This table holds calculated values for 9 crystals that contain oxygen. It gives their band gap, effective electron mass and effective hole mass. LAK in VASP 6.6.1 was used. The crystal structures were relaxed beforehand with a different method, PBE+D3(BJ).

```json
[
  {"crystal": "Y4TeSeO4 (C2/m)", "band gap (eV)": 1.9, "electron mass (mₑ)": 2.4, "hole mass (mₑ)": 0.5},
  {"crystal": "AgSbH4O4 (P2/m)", "band gap (eV)": 1.1, "electron mass (mₑ)": 0.6, "hole mass (mₑ)": 1.6},
  {"crystal": "MgGeO2 (P4mm)", "band gap (eV)": 1.9, "electron mass (mₑ)": 0.6, "hole mass (mₑ)": 1.3},
  {"crystal": "ZnSnO2 (P4mm)", "band gap (eV)": 1.7, "electron mass (mₑ)": 0.5, "hole mass (mₑ)": 0.9},
  {"crystal": "ZrGePb2O6 (Amm2)", "band gap (eV)": 2.9, "electron mass (mₑ)": 0.4, "hole mass (mₑ)": 0.6},
  {"crystal": "GaAgH4O4 (P2/m)", "band gap (eV)": 1.4, "electron mass (mₑ)": 0.4, "hole mass (mₑ)": 2.6},
  {"crystal": "ZnSnO2 (I4mm)", "band gap (eV)": 1.7, "electron mass (mₑ)": 0.2, "hole mass (mₑ)": 0.5},
  {"crystal": "SrGeCO (P3m1)", "band gap (eV)": 1.4, "electron mass (mₑ)": 0.2, "hole mass (mₑ)": 1.9},
  {"crystal": "BaGeCO (P3m1)", "band gap (eV)": 0.9, "electron mass (mₑ)": 0.2, "hole mass (mₑ)": 2.4}
]
```

The effective hole mass and the band gap tend to move in opposite directions. A larger effective hole mass mostly goes with a smaller band gap. Compare MgGeO2 and ZnSnO2 (I4mm). MgGeO2 has a larger effective hole mass, 1.3 mₑ against 0.5 mₑ. Yet its band gap is larger, 1.9 eV against 1.7 eV.

Not every crystal in this list may be possible to make. The calculations do not decide this. Some exist only on paper.